Crystals that contain bismuth: band gap and effective hole mass

Calculations with PBE in CP2K gave the band gap and effective hole mass shown here for 8 crystals that contain bismuth. The calculations used structures previously relaxed with LDA. Unlike the other quantities, the mean atomic mass requires no calculation beyond the formula.

```
crystal             band gap (eV)  mean atomic mass (u)  hole mass (mₑ)
TaSn2BiO6 (I4/m)             1.06                 72.33            0.47
LuSc2BiO6 (P4/mmm)           1.26                 56.99            1.87
YGaBiN3 (P3m1)               0.56                 68.27            0.28
Ba2TaBiO6 (I4/m)             2.64                 76.06            0.41
Sr2TaBiO6 (I4/m)             2.62                 66.12            0.45
Li2SnBiAsS6 (P3)             0.41                 55.35            1.11
LaScAlBiO6 (R3)              2.85                 51.58            3.62
Ca2TaBiO6 (I4/m)             2.45                 56.61            0.47
```

A larger effective hole mass mostly goes with a lower mean atomic mass in this set. Against the trend, TaSn2BiO6, although its effective hole mass (0.47 mₑ) is larger than that of Sr2TaBiO6 (0.45 mₑ), has a mean atomic mass of 72.33 u, which is higher than the 66.12 u of Sr2TaBiO6. For the 4 entries that contain tantalum, the mean effective hole mass is 0.45 mₑ, compared with 1.72 mₑ for all other entries.

The calculations say nothing about whether all of these crystals can be prepared. Some are purely hypothetical.